Calculated magnetocrystalline anisotropy energy and degree of spin polarisation near the Fermi level of crystals that contain cobalt

We calculated the magnetocrystalline anisotropy energy and degree of spin polarisation near the Fermi level of 9 crystals that contain cobalt. The method was PBEsol, and the runs were done in GPAW.

```
crystal,structure,"magnetic anisotropy, positive for an easy axis (meV/atom)",degree of spin polarisation (%)
Sc2CoPb,P4/mmm,-0.001,1.08
Co3Ni2,P-3m1,0.018,70.81
Mn4Al5Co,P4/mmm,0.125,26.81
CoPt3,Cu3Au type,0.000,40.50
Co5Cu3,R-3m,-0.069,71.63
Fe2CoGe,F-43m,0.000,27.30
CoNi,WC type,0.094,69.74
MnCo2Ge,Heusler,0.000,97.52
MnCo,CsCl type,0.000,81.67
```

For these crystals, the degree of spin polarisation near the Fermi level and the magnetocrystalline anisotropy energy show no clear link.